## Crystals that contain cadmium: shear modulus and formation energy

Here are 9 crystals that contain cadmium. For each one the table gives the shear modulus and formation energy. These are calculated values, from PBE runs in VASP.

| crystal | structure | shear modulus (GPa) | formation energy (eV/atom) |
|---|---|---|---|
| ZnCdSe2 | P3m1 | 18.82 | -0.6368 |
| Li2CdCl4 | spinel | 10.23 | -1.5168 |
| Li2CdSiSe4 | I-4 | 14.58 | -0.8330 |
| NaGaCd2 | F-43m | 6.67 | -0.0379 |
| CsCdI2Cl | Pmmm | 8.43 | -1.1763 |
| Cs2CdF4 | I4/mmm | 13.36 | -2.5265 |
| LiCd3 | Cu3Au type | 12.74 | -0.1600 |
| Cd4SeS3 | Pm-3m | 32.38 | -0.4810 |
| CdTe | wurtzite | 12.93 | -0.4551 |

The highest shear modulus belongs to Cd4SeS3, with 32.38 GPa. The lowest shear modulus belongs to NaGaCd2, with 6.67 GPa. There is no clear link between formation energy and shear modulus in this table. For the 3 crystals that contain selenium, the shear modulus averages 21.93 GPa. For all the others it averages 10.73 GPa.